The ionisation energy, minimum direct gap and electron affinity given here for 6 films that contain arsenic came from LDA calculations run in Quantum ESPRESSO. The crystal structures had been relaxed with r2SCAN before these calculations.

```
crystal           crystal structure    film  ionisation energy (eV)  minimum direct gap (eV)  electron affinity (eV)
In2SbAs(110)                  I-42d   6.7 Å                    4.95                      0.4                   4.683
Al2GaAs3(010)                  Imm2  12.2 Å                    5.33                      1.4                   4.325
Al3Ga2As5(11-20)                R3m   8.0 Å                    5.40                      1.5                   4.346
Al3AsPN(11-20)                 P3m1   7.3 Å                    5.47                      1.2                   4.253
Al3As2P(010)                   Imm2  11.9 Å                    5.60                      1.5                   4.528
AlInAsP(11-20)                 P3m1   8.2 Å                    5.64                      1.6                   4.056
```

Of all entries, AlInAsP(11-20) had the largest minimum direct gap, at 1.6 eV, and In2SbAs(110) the smallest, at 0.4 eV. A larger minimum direct gap tended to go with a higher ionisation energy in this table. Al2GaAs3(010) and Al3AsPN(11-20) did not fit this. The minimum direct gap of Al2GaAs3(010) was larger (1.4 eV against 1.2 eV), but its ionisation energy, 5.33 eV, was lower than the 5.47 eV of Al3AsPN(11-20).